We ran rev-vdW-DF2 calculations in VASP on 7 crystals of two elements, and the table shows the resulting effective hole mass and band gap. The geometries were taken from an earlier relaxation with r2SCAN. Note on the columns: the mean atomic mass follows from the formula alone and does not depend on the calculations.

```
crystal	structure	mean atomic mass (u)	hole mass (mₑ)	band gap (eV)
PbCl2	Pnma	92.7	2.1	3.8
ZrO2	Pca2_1	41.1	1.9	3.9
HfO2	Pca2_1	70.2	1.9	4.4
TiO2	Pbcn	26.6	1.1	2.5
ZrSe2	Pca2_1	83.1	0.3	0.6
HfSe2	Pca2_1	112.1	0.3	0.8
PbS	rock salt	119.6	0.1	0.4
```

Looking at the effective hole mass, the values span from 0.1 mₑ for PbS to 2.1 mₑ for PbCl2. Crystals with a larger effective hole mass mostly have a larger band gap as well, although the trend is not strict. The tendency does not hold for PbCl2 and HfO2. Although the effective hole mass of PbCl2 is larger (2.1 mₑ against 1.9 mₑ), its band gap is smaller than that of HfO2 (3.8 eV against 4.4 eV). The 3 crystals that contain oxygen have a mean effective hole mass of 1.6 mₑ, while the others average 0.7 mₑ.